## Effective electron mass, Debye temperature and bulk modulus of crystals that contain silicon

Unnamed-code calculations at the r2SCAN level were carried out for 12 crystals that contain silicon, and the resulting effective electron mass, Debye temperature and bulk modulus are tabulated below.

| crystal | structure | electron mass (mₑ) | elastic Debye temperature (K) | bulk modulus (GPa) |
|---|---|---|---|---|
| SiC | zinc blende | 0.3 | 1193 | 227 |
| Si3N4 | P6_3/m | 0.5 | 974 | 255 |
| TiSiO4 | Cmmm | 0.9 | 974 | 269 |
| Si3SnO8 | P2/m | 0.4 | 925 | 282 |
| SiGeSn2O8 | Cmm2 | 0.3 | 691 | 235 |
| Si9Ge2Sn | P31m | 0.3 | 507 | 86 |
| SiPbC2 | P3m1 | 0.1 | 488 | 147 |
| Si9Ge2Sn | Fmm2 | 0.2 | 448 | 79 |
| Si9GeSn2 | Fmm2 | 0.2 | 418 | 75 |
| Si2Ge3Sn | Cmc2_1 | 0.1 | 389 | 74 |
| MgSiSbAs | I2_12_12_1 | 0.2 | 292 | 55 |
| Li2HgSiTe4 | I-42m | 0.2 | 165 | 29 |

Crystals with a higher bulk modulus tend to have a higher Debye temperature as well. This tendency is not followed by Si3SnO8 and SiC. Although Si3SnO8 has the higher bulk modulus (282 GPa against 227 GPa), its Debye temperature is lower (925 K against 1193 K). The 3 crystals that contain oxygen have a mean Debye temperature of 863 K, the others one of 542 K. The highest Debye temperature in the table is found for SiC (1193 K), the lowest for Li2HgSiTe4 (165 K).